For 9 crystals of four elements, the formation energy and net spin moment per atom were calculated with PBE using SIESTA. The results are collected in the following table. No calculation is involved in the mean atomic mass, which is fixed by the chemical formula.

| crystal | structure | formation energy (eV/atom) | mean atomic mass (u) | net moment per atom (μB) |
|---|---|---|---|---|
| NiH2SeO5 | C2/c | −0.711 | 24 | 0.22 |
| MnFeCo9Pt | P3m1 | 0.026 | 70 | 1.74 |
| TiMn2SnO6 | R3 | −2.004 | 37 | 0.00 |
| TiCo6SiGe5 | P-6m2 | −0.289 | 61 | 0.00 |
| Ca4Mn2Ga2O11 | P4/mmm | −2.277 | 31 | 0.32 |
| TaFePb2O6 | Fm-3m | −1.827 | 75 | 0.50 |
| YAlFe3Si | P6_3/mmc | −0.394 | 52 | 0.79 |
| MnFe2Ni7Pt2 | Pmm2 | −0.177 | 81 | 1.24 |
| Fe3Ni5PdPt3 | Pm | −0.149 | 96 | 1.20 |

In general, the formation energy is higher where the net spin moment per atom is larger. The trend does not hold for all pairs. The net spin moment per atom of TaFePb2O6 is larger than that of TiCo6SiGe5 (0.50 μB against 0.00 μB), but its formation energy is lower (−1.827 eV/atom against −0.289 eV/atom). Separating out the 3 crystals that contain platinum gives a mean net spin moment per atom of 1.39 μB for this subset and 0.30 μB for the others.